Each row of the table is one of 18 films with (10-10) faces, with its work function and density of states near the Fermi level as obtained from PBE calculations in SIESTA. Before these calculations, the structures had been relaxed with a different method, PBEsol.

| crystal | crystal structure | film | work function (eV) | DOS within 0.2 eV of the Fermi level (states/eV per atom) |
|---|---|---|---|---|
| AlCo(10-10) | R-3m | 4.6 Å | 4.044 | 0.7 |
| Hf2S(10-10) | P6_3/mmc | 5.8 Å | 3.478 | 1.2 |
| LiTlGe(10-10) | P6_3mc | 15.6 Å | 3.789 | 0.2 |
| Sc2CdCu3Si3(10-10) | – | 11 Å, Cd at the surface | 4.190 | 0.5 |
| W2Mo(10-10) | CdI2 type | 3.9 Å | 3.817 | 1.0 |
| HfAl2(10-10) | P6_3/mmc | 13.5 Å | 3.601 | 0.4 |
| Li5Al4(10-10) | P-3m1 | 3.8 Å | 2.025 | 0.4 |
| Pd(10-10) | P6_3/mmc | 7.1 Å | 5.172 | 2.3 |
| Li2Mg3Au(10-10) | P-3m1 | 4.0 Å | 2.337 | 0.4 |
| Y2CO(10-10) | R-3m | 6.0 Å | 2.792 | 0.5 |
| NbCu(10-10) | NiAs type | 3.4 Å | 2.603 | 2.2 |
| Y2In(10-10) | P6_3/mmc | 18.5 Å | 2.985 | 1.1 |
| ScAgGe(10-10) | P-62m | 9.8 Å | 4.056 | 0.6 |
| MoN(10-10) | P6_3/mmc | 12.3 Å | 4.519 | 0.5 |
| Ta2C(10-10) | CdI2 type | 13.4 Å | 3.146 | 0.6 |
| Zr2HfN3(10-10) | P-3m1 | 8.3 Å | 3.291 | 0.5 |
| AlNi(10-10) | R-3m | 6.2 Å | 4.126 | 0.6 |
| ScHf5(10-10) | P-62m | 14.3 Å | 2.743 | 0.8 |

Knowing the work function of a crystal in this set says little about its density of states near the Fermi level. Taken together, the 3 crystals in the table that contain lithium have a mean work function of 2.717 eV. For the other crystals, the mean is 3.638 eV. Looking at the work function column, Pd(10-10) comes out on top with 5.172 eV and Li5Al4(10-10) at the bottom with 2.025 eV.